### Crystals that contain cobalt: longitudinal speed of sound, volume per atom and Debye temperature

In this table, 11 crystals that contain cobalt appear with their longitudinal speed of sound, volume per atom and Debye temperature. None of the numbers were measured. All were calculated with EAM in LAMMPS 22 Jul 2025.

```
crystal      structure  longitudinal speed of sound (km/s)  volume per atom (Å³)  elastic Debye temperature (K)
CoW7              Cmmm                                4.98                 15.57                            365
Ta8CoNi3          P422                                3.92                 15.50                            246
CoAu            P4/mmm                                4.00                 14.03                            250
Co4AgPd3          R-3m                                5.11                 13.46                            342
Co2CuAg           P3m1                                4.55                 13.04                            299
FeCo4Pd             Cm                                5.08                 11.87                            350
Fe2CoCu         I4/mmm                                4.72                 11.70                            326
Co4NiCu5Pt2       Pmm2                                4.45                 11.66                            319
Co6NiPd           Pmm2                                5.31                 11.65                            376
Fe2Co2Ni          Imm2                                5.00                 11.28                            349
FeCo2Ni          I-4m2                                5.24                 11.19                            384
```

- The highest longitudinal speed of sound in the table belongs to Co6NiPd, at 5.31 km/s, and the lowest to Ta8CoNi3, at 3.92 km/s.
- Crystals with a higher longitudinal speed of sound mostly have a higher Debye temperature as well, though the rule does not hold for every pair.
- For Co4AgPd3 and CoW7 the tendency is reversed: longitudinal speed of sound 5.11 km/s against 4.98 km/s, Debye temperature 342 K against 365 K, so Co4AgPd3 has the higher longitudinal speed of sound but the lower Debye temperature.